SevenNet-l3i5 calculations in SevenNet supply the elastic constant C11, elastic constant C13 and Young's modulus for the 12 crystals that contain oxygen of this table.

```
crystal     structure  C11 (GPa)  C13 (GPa)  Young's modulus (GPa)
Mg3SO2          P-3m1        208       61.3                  145.1
ScAlGa2O6          R3        337      111.5                  221.3
ZrHfCO           P3m1        321      149.6                  172.3
Zn2In2CdO6        R3m        186       83.0                   99.5
YMg4NbO8          I-4        105       68.6                   72.2
Ba2Sr2P2O      I4/mmm         98       19.0                   58.3
Sr3Ti2NbO9     P4/mmm        298       91.8                  214.2
Mg2Sc3AlO8       R-3m        252       83.3                  185.4
LaAl2BiO6      P4/mmm        306      148.9                  280.9
LaYAl2O6        P-3m1        181      140.4                  144.5
HfO2         P4_2/nmc        355       53.4                  134.9
ZrTiPb2O6      P4/mmm        269       99.2                  202.2
```

The highest Young's modulus is found for LaAl2BiO6 and the lowest for Ba2Sr2P2O, with 280.9 GPa and 58.3 GPa. As a rule, the Young's modulus is higher where the elastic constant C13 is higher, with some exceptions. Compared with ScAlGa2O6, ZrHfCO has the higher elastic constant C13 (149.6 GPa against 111.5 GPa) and still the lower Young's modulus (172.3 GPa against 221.3 GPa). LaYAl2O6 and Sr3Ti2NbO9 form a further exception: LaYAl2O6 has the higher elastic constant C13 (140.4 GPa against 91.8 GPa), yet its Young's modulus is lower than that of Sr3Ti2NbO9 (144.5 GPa against 214.2 GPa). The 4 crystals that contain aluminium have a mean Young's modulus of 208.0 GPa. The others average 137.3 GPa.